## Density, formation energy and mean nearest-neighbour distance for a set of crystals that contain niobium

Calculations with PBE in VASP 6.6.1 supply the density, formation energy and mean nearest-neighbour distance of 14 crystals that contain niobium, and these values make up the table below. Volumes calculated with PBE tend to be slightly larger than measured ones, so the densities are slightly too low.

\begin{tabular}{lrrrr}
\hline
crystal & structure & density (g/cm³) & formation energy (eV/atom) & mean nearest-neighbour distance (Å) \\
\hline
Ti2TaNbRu4 & Pmmm & 10.5 & -0.51 & 2.68 \\
TiTaNbC3 & P-3m1 & 9.1 & -0.75 & 2.21 \\
HfNbCo4Mo2Si4 & Pm & 8.5 & -0.66 & 2.39 \\
Ta3Nb3P2C4 & R32 & 8.4 & -0.25 & 2.21 \\
HfNbCo4Si4 & Cmmm & 7.9 & -0.66 & 2.35 \\
Nb5Al2C3 & R-3m & 6.6 & -0.61 & 2.33 \\
Ba3Ti2NbO9 & P4/mmm & 6.2 & -3.06 & 2.17 \\
KLi2Ta2Nb2AgO12 & R3 & 6.0 & -2.44 & 1.99 \\
NbMoSi4 & Cmmm & 5.9 & -0.47 & 2.66 \\
Nb2VSi5Ge & I4mm & 5.7 & -0.38 & 2.64 \\
Nb2WSnS8 & C2/m & 4.7 & -0.71 & 2.46 \\
Nb3AlGa2N8 & Pm & 4.7 & -0.72 & 1.93 \\
ScNbO4 & I-4m2 & 4.1 & -3.00 & 2.02 \\
Ti2NbAl9 & C2/m & 3.7 & -0.41 & 2.71 \\
\hline
\end{tabular}

Of the crystals in the table, Ta3Nb3P2C4 has the highest formation energy, at −0.25 eV/atom, and Ba3Ti2NbO9 the lowest, at −3.06 eV/atom. In most cases, the crystals whose formation energy is higher are also those whose mean nearest-neighbour distance is larger. Consider, as a counterexample, Ta3Nb3P2C4 and Nb2WSnS8. The formation energy is −0.25 eV/atom for Ta3Nb3P2C4 and −0.71 eV/atom for Nb2WSnS8, whereas the mean nearest-neighbour distance is 2.21 Å and 2.46 Å, so the mean nearest-neighbour distance of Ta3Nb3P2C4 is smaller despite its higher formation energy. Grouping the table, we obtain a mean formation energy of −2.83 eV/atom for the 3 crystals that contain oxygen and of −0.56 eV/atom for all others.